The table below lists the minimum direct gap, electron affinity and ionisation energy of 6 sheets that contain tungsten, calculated at the r2SCAN+rVV10 level with VASP. Before these calculations, all structures had been relaxed using rev-vdW-DF2.

| crystal | form | minimum direct gap (eV) | electron affinity (eV) | ionisation energy (eV) |
|---|---|---|---|---|
| WTe2 | single layer | 1.2 | 3.635 | 4.8 |
| WSe2 | turned 180°, Se over a hollow | 1.7 | 3.693 | 5.3 |
| WTeSe | 2 layers | 1.2 | 3.766 | 4.9 |
| WMoTe4 | 2 layers | 1.1 | 3.825 | 4.9 |
| WMoSe4 | 2 layers | 1.5 | 3.941 | 5.3 |
| WS2 | 4 layers | 1.9 | 4.121 | 5.4 |

- The minimum direct gap ranges from 1.1 eV for WMoTe4 to 1.9 eV for WS2.
- There is a general tendency for the minimum direct gap to be larger where the ionisation energy is higher.
- This does not hold for every pair. WMoTe4 has the higher ionisation energy (4.9 eV against 4.8 eV for WTe2), yet its minimum direct gap is smaller: 1.1 eV against 1.2 eV.
- Splitting the table, the 3 crystals that contain tellurium give a mean minimum direct gap of 1.2 eV and the others 1.7 eV.